We calculated the maximum atomic spin moments of 14 crystals that contain oxygen with PBEsol, using Quantum ESPRESSO. The results are collected in the table. Mind that the mean atomic mass is not calculated here. It is fixed by the chemical formula.

| crystal | structure | max. spin moment of an atom (μB) | mean atomic mass (u) |
|---|---|---|---|
| TiMn2MoO7 | Cm | 3.818 | 33.24 |
| Sr2VMnO6 | P4/mmm | 2.432 | 37.71 |
| CaMgCr4O8 | F-43m | 2.400 | 28.60 |
| TaRuPb2O6 | P4/mmm | 0.565 | 79.24 |
| SrCaHfMnO6 | Pmmm | 2.355 | 45.71 |
| GaFeO3 | R-3 | 3.626 | 34.71 |
| TiCu2SnO6 | R3 | 0.650 | 38.97 |
| Nb2VWO8 | Cmm2 | 1.225 | 45.72 |
| LiFePO4 | Fdd2 | 3.290 | 22.54 |
| Ba4TiRuO8 | Cmmm | 1.016 | 59.02 |
| Li3Fe3TeO8 | R-3m | 3.547 | 29.60 |
| MnO2 | Pnnm | 2.160 | 28.98 |
| IrRu2MoO8 | Pm | 0.003 | 51.53 |
| TaRuO4 | Cmmm | 0.239 | 57.67 |

The maximum atomic spin moment ranges from 0.003 μB for IrRu2MoO8 to 3.818 μB for TiMn2MoO7. As a rule, the mean atomic mass is lower where the maximum atomic spin moment is larger, though the rule is not strict.

One exception is GaFeO3. Its maximum atomic spin moment is larger than that of CaMgCr4O8 (3.626 μB against 2.400 μB), and still its mean atomic mass, at 34.71 u, is higher than that of CaMgCr4O8, at 28.60 u. TiMn2MoO7 and LiFePO4 form a further exception. Of the two, TiMn2MoO7 has the larger maximum atomic spin moment, 3.818 μB versus 3.290 μB for LiFePO4. Its mean atomic mass, however, is higher: 33.24 u for TiMn2MoO7 and 22.54 u for LiFePO4. If we separate the 4 crystals that contain ruthenium from the rest, their mean maximum atomic spin moment is 0.456 μB, against 2.550 μB for the rest. Whether each of these crystals can be made is not something these calculations answer. Some of them exist only on paper.